**Calculated distance to the site's neighbours and change in volume per atom for point defects in crystals that contain zinc**

I calculated the distance to the site's neighbours and change in volume per atom of 10 point defects in crystals that contain zinc with PET-OMat-S. The program used was UPET 0.3.1. The results are collected in the table.

```
crystal,crystal structure,defect,mean distance to neighbours (Å),change in volume (%)
ZnNi2O4,I4_1/a,"Li-doped, cell of 28 atoms",1.99,-1.458
MgZnSiO4,Cm,"B-doped, cell of 28 atoms",1.67,-0.949
ZnTe,P6_422,"Hg-doped, cell of 24 atoms",2.86,1.856
ZnS,R3m,20% C,2.31,-4.446
Zn5Cd2Se2S5,R3m,12.5% Sb,2.61,0.832
Ba3Zn2Au2P4,P-3m1,"Al-doped, cell of 44 atoms",2.49,0.161
ScZn3,P6_3/mmc,16.7% Hf,2.88,-0.453
MgZnSe2,P6_3mc,12.5% Cu,2.47,-0.572
Cu2ZnSnS4,I-4,"V-doped, cell of 32 atoms",2.27,-2.010
ZnAl2Ga2Pt,R3m,12.5% Cd,2.69,1.420
```

When the change in volume per atom is larger, the distance to the site's neighbours is usually larger too. One exception can be seen when B-doped MgZnSiO4 is compared with ZnS with 20% C. B-doped MgZnSiO4 has the larger change in volume per atom, -0.949 % against -4.446 %. But its distance to the site's neighbours is smaller, 1.67 Å against 2.31 Å.